Below are 9 point defects in crystals that contain platinum. Their density of states near the Fermi level, change in volume per atom and distance to the site's neighbours come from calculations with rev-vdW-DF2, run in VASP 6.6.1.

| crystal | crystal structure | defect | DOS within 0.4 eV of the Fermi level (states/eV per atom) | change in volume (%) | mean distance to neighbours (Å) |
|---|---|---|---|---|---|
| TiPtS4 | P-3m1 | Cl-doped, cell of 24 atoms | 0.3 | 1.53 | 2.5622 |
| ZrPtSe2S2 | P3m1 | Br-doped, cell of 24 atoms | 0.2 | 1.59 | 2.8023 |
| PdPtTe2 | R3m | 12.5% As | 0.5 | −1.93 | 2.4611 |
| PtPBr | P3m1 | Ge-doped, cell of 27 atoms | 0.2 | −2.52 | 2.5620 |
| ZrPtSe3S | P3m1 | N-doped, cell of 24 atoms | 0.2 | −2.35 | 2.1688 |
| Pt3Se5S | P3m1 | 5% Sb | 0.3 | 0.43 | 2.6484 |
| VPtS4 | P-3m1 | Fe-doped, cell of 24 atoms | 0.6 | −3.11 | 2.2687 |
| Pt2TeSe3 | P3m1 | 3.7% I | 0.4 | 1.04 | 2.7328 |
| PtTe | R-3m | 25% P, +1% biaxial strain in the (0001) plane | 0.4 | −4.89 | 2.3996 |

The change in volume per atom is largest for Br-doped ZrPtSe2S2 (1.59 %) and smallest for PtTe with 25% P (−4.89 %). Compare the columns for change in volume per atom and distance to the site's neighbours. Where the change in volume per atom is larger, the distance to the site's neighbours is mostly larger too. N-doped ZrPtSe3S and PtTe with 25% P go against this tendency. N-doped ZrPtSe3S has the larger change in volume per atom of the two (−2.35 % and −4.89 %), but its distance to the site's neighbours of 2.1688 Å is smaller than that of PtTe with 25% P, which is 2.3996 Å. For the change in volume per atom, a mean of 0.18 % holds for the 4 crystals that contain selenium, and a mean of −2.18 % for the others.